Listed here are 16 point defects in crystals that contain iridium with their distance to the site's neighbours and density of states near the Fermi level. The values were calculated with PBEsol, using GPAW 26.7.0.

| crystal | crystal structure | defect | mean distance to neighbours (Å) | DOS within 0.4 eV of the Fermi level (states/eV per atom) |
|---|---|---|---|---|
| Rh2Ir | CdI2 type | 25% Ag, −1.6% biaxial strain in the (0001) plane | 2.706 | 1.314 |
| Co3Ir | P-6m2 | 25% Mn | 2.549 | 1.239 |
| Co2Ir | P-3m1 | 25% Ni, −0.8% biaxial strain in the (0001) plane | 2.557 | 1.107 |
| V3Ir | Pm-3n | 25% Ni | 2.618 | 0.939 |
| ScIr2 | cubic Laves | Lu-doped, cell of 24 atoms | 3.093 | 0.781 |
| LaIr2 | cubic Laves | 25% Cu | 2.628 | 0.701 |
| BaIn2AgIr | I4mm | Pd-doped, cell of 25 atoms | 2.742 | 0.603 |
| IrS2 | Pa-3 | 25% Sb | 2.686 | 0.518 |
| BaIr2P2 | I4/mmm | 25% As | 2.498 | 0.440 |
| LiGa2Ir | I4/mmm | 12.5% Pd, +1.5% biaxial strain in the (001) plane | 2.811 | 0.375 |
| IrSn2 | fluorite | 25% Sb | 2.738 | 0.297 |
| LiBeCuIr | F-43m | Pt-doped, cell of 32 atoms | 2.409 | 0.295 |
| CoIrSi4 | R-3m | Au-doped, cell of 24 atoms | 2.540 | 0.281 |
| PdPtIr2Si4 | Pm | 25% In | 2.720 | 0.276 |
| SrIrP | P2_13 | 25% As | 2.398 | 0.251 |
| Pt2Ir2Si3Ge | Pm | 16.7% As | 2.625 | 0.204 |

The distance to the site's neighbours and the density of states near the Fermi level show no clear relation in this table. The 3 crystals that contain silicon have a mean density of states near the Fermi level of 0.254 states/eV per atom, against 0.682 states/eV per atom for the others.